Effective electron mass and minimum direct gap computed for a set of crystals of three elements

This table holds the effective electron mass and minimum direct gap for 12 crystals of three elements. None of it is measured: the numbers were computed with r2SCAN, using GPAW. The atomic positions and cell shapes used here were obtained earlier with PBE.

```
crystal          electron mass (mₑ)  minimum direct gap (eV)
CsKAu2 (P4/mmm)               0.291                      1.7
Si2GeO6 (C2)                  0.535                      5.5
LaH2Cl (P6/mmm)               0.785                      2.9
MgGeN2 (P3m1)                 0.140                      0.4
ZnPbTe2 (P3m1)                0.723                      1.2
Rb2PtS2 (Immm)                0.748                      2.0
Rb2NiF6 (Fm-3m)               3.859                      2.5
HfSiO4 (F-43m)                0.643                      5.4
K2NiF6 (Fm-3m)                2.998                      2.4
AlAuO2 (R-3m)                 0.539                      2.3
YAlN2 (P3m1)                  0.319                      3.0
AlCuO2 (R-3m)                 0.680                      2.9
```

Of all the entries, Rb2NiF6 has the largest effective electron mass, at 3.859 mₑ, and MgGeN2 has the smallest, at 0.140 mₑ. In this table, the minimum direct gap and the effective electron mass show no clear relation to each other.